The following table contains the Poisson's ratio and density of states near the Fermi level of 10 crystals of space group P3m1. These values were obtained by calculation with PBEsol, run in VASP 6.6.1.

| crystal | Poisson's ratio | DOS within 0.2 eV of the Fermi level (states/eV per atom) |
|---|---|---|
| V2WCN2 | 0.21 | 0.2 |
| HfMoN | 0.28 | 0.3 |
| GaIn2Sb3 | 0.28 | 0.0 |
| TaV2CN2 | 0.23 | 0.5 |
| CuAgRhIr | 0.33 | 0.9 |
| WMoB | 0.26 | 0.4 |
| Si5Pb | 0.29 | 0.2 |
| CdSnSb2 | 0.38 | 0.3 |
| MgZnCdTe3 | 0.34 | 0.3 |
| CuAg | 0.36 | 0.3 |

Of the crystals in the table, CdSnSb2 had the highest Poisson's ratio, at 0.38, and V2WCN2 the lowest, at 0.21. The values did not reveal any clear connection between the Poisson's ratio and the density of states near the Fermi level. A mean Poisson's ratio of 0.24 was found for the 3 crystals that contain nitrogen, against 0.32 for the rest.